Results for density of states near the Fermi level and work function of films with (001) faces

For 9 films with (001) faces, the density of states near the Fermi level and work function were calculated with PW91 in Quantum ESPRESSO, and the results are collected in the following table. The crystal structures had been relaxed beforehand with PBEsol.

```
crystal     crystal structure    film  DOS within 0.2 eV of the Fermi level (states/eV per atom)  work function (eV)
SnSb(001)           rock salt  15.2 Å                                                      0.514                4.22
AlPt(001)               P2_13   9.7 Å                                                      0.327                4.53
Ga2Cu(001)             P4/mmm  17.3 Å                                                      0.375                4.69
ZrN(001)            rock salt  11.4 Å                                                      0.343                2.32
WMo(001)                 Pmmm  15.6 Å                                                      0.658                4.67
HfN(001)            rock salt   9.0 Å                                                      0.442                2.26
ScB12(001)              Fm-3m   3.7 Å                                                      0.398                5.90
ScP(001)            rock salt  15.8 Å                                                      0.126                4.49
Zr2Ag(001)             I4/mmm  17.9 Å                                                      1.036                3.88
```

The values of the work function extend from 2.26 eV, obtained for HfN(001), up to 5.90 eV, obtained for ScB12(001). No clear relation between the density of states near the Fermi level and the work function can be discerned in this table.